Crystals of three elements compared by volume per atom and net spin moment per atom

We calculate the volume per atom and net spin moment per atom of 17 crystals of three elements. We use PBE and run the calculations in VASP. The table below shows the results. The formula fixes the mean atomic mass. The calculations do not produce it.

```
crystal            structure  volume per atom (Å³)  mean atomic mass (u)  net moment per atom (μB)
LiNiO2                  Imma                   8.3                    24                       0.1
Mn20Mo3C6              Fm-3m                  10.0                    50                       0.5
V8Mn15B6               Fm-3m                  10.5                    45                       0.0
Fe3NiN                 Pm-3m                  10.8                    48                       1.6
Mn3Fe3C                Fd-3m                  10.8                    49                       1.7
Zr3Co3C5            P6_3/mmc                  11.2                    46                       0.0
MnPdO2                P4/mmm                  11.3                    48                       0.0
CdCo3N                 Pm-3m                  11.4                    61                       0.6
NdGaO3      cubic perovskite                  11.7                    52                       0.6
Fe3Rh20B6              Fm-3m                  12.4                    79                       0.4
PrRu3C2               P6/mmm                  12.7                    78                       0.3
InFe6Ge6              P6/mmm                  14.3                    68                       0.0
Cr5Al2Ga11              Amm2                  14.8                    60                       0.1
MgV4Ru                I4/mcm                  16.2                    55                       0.0
V2Ni3Sb4            P6_3/mmc                  17.7                    85                       0.0
ScIn2Ni2              P4/nmm                  19.0                    78                       0.0
ZrCr4In8                Fmm2                  21.0                    94                       0.0
```

The mean atomic mass and the volume per atom tend to rise together. A higher mean atomic mass usually goes with a larger volume per atom. An exception is Mn20Mo3C6 against Zr3Co3C5: Mn20Mo3C6 has the higher mean atomic mass of the two (50 u against 46 u), yet its volume per atom of 10.0 Å³ is smaller than that of Zr3Co3C5 (11.2 Å³).

Expect PBE to give volumes slightly above measured ones, and densities slightly too low.